### Ionisation energy, layer spacing and electron affinity of sheets that contain tin

For 11 sheets that contain tin we calculated the ionisation energy, layer spacing and electron affinity with rVV10, using the unnamed plane-wave code, and the results are collected in the table below.

| crystal | form | ionisation energy (eV) | layer spacing (Å) | electron affinity (eV) |
|---|---|---|---|---|
| Pt2Sn3S10 | 2 layers | 6.359 | 5.6665 | 5.1 |
| Nb2Sn3S10 | 2 layers | 6.152 | 5.7802 | 5.8 |
| Sn3TeSe8 | 2 layers | 5.806 | 6.2396 | 5.8 |
| PtSnSe4 | 4 layers | 5.349 | 5.6187 | 5.1 |
| Sn2O3 | 2 layers | 5.292 | 6.4936 | 4.0 |
| FeSn2C6N6 | 2 layers | 5.130 | 5.4533 | 1.8 |
| SnO | 4 layers | 5.068 | 5.9153 | 3.4 |
| SnSb2Te4 | 2 layers | 4.905 | 14.0477 | 4.5 |
| SnS | 3 layers | 4.723 | 5.7572 | 3.6 |
| SnPbO2 | 2 layers | 4.468 | 5.0791 | 3.1 |
| SnTe | 3 layers | 4.371 | 6.3848 | 3.8 |

Pt2Sn3S10 stands out with the highest ionisation energy, 6.359 eV, whereas the lowest value, 4.371 eV, is found for SnTe. As a rule, though not in every case, the crystals with a higher ionisation energy are also those with a larger electron affinity. FeSn2C6N6 and SnTe run against this tendency. Although the ionisation energy of FeSn2C6N6 is higher, 5.130 eV as against 4.371 eV, its electron affinity (1.8 eV) is smaller than that of SnTe (3.8 eV). The mean ionisation energy is 5.745 eV among the 3 crystals that contain sulfur and 5.049 eV among those that do not.